Computed effective electron mass and minimum direct gap for crystals of 5 elements

The effective electron mass and minimum direct gap of 8 crystals of 5 elements were computed at the PBEsol level with CP2K 2026.2. The table below gives the results. The mean atomic masses were derived from the formulas alone.

```
crystal       structure  electron mass (mₑ)  minimum direct gap (eV)  mean atomic mass (u)
ZnAu2SiSe2S2         C2                 0.2                     0.68                 88.68
BaSrHfTiO6     P4_2/mmc                 0.6                     2.34                 54.73
BaMgAg2P2O8       P-3m1                 0.4                     2.75                 40.52
BaLi2MgP2O8       P-3m1                 0.5                     4.80                 26.10
BaSrZrHfO6         R-3m                 0.5                     3.33                 59.07
CsPTeH2O3            Cm                 0.6                     2.51                 42.69
Cs2K3CuTeO2       P-4m2                 0.5                     0.86                 67.36
KBaNbPbO6         F-43m                 0.3                     1.09                 57.25
```

BaLi2MgP2O8 had the largest minimum direct gap, at 4.80 eV, and ZnAu2SiSe2S2 the smallest, at 0.68 eV. Crystals with a larger minimum direct gap mostly had a lower mean atomic mass. An exception appeared between BaSrZrHfO6 and BaSrHfTiO6. The minimum direct gap was 3.33 eV for BaSrZrHfO6 and 2.34 eV for BaSrHfTiO6, but the mean atomic mass was 59.07 u and 54.73 u, so the mean atomic mass of BaSrZrHfO6 was higher. For the 3 entries that contain phosphorus, the mean minimum direct gap came to 3.35 eV. For the others it came to 1.66 eV.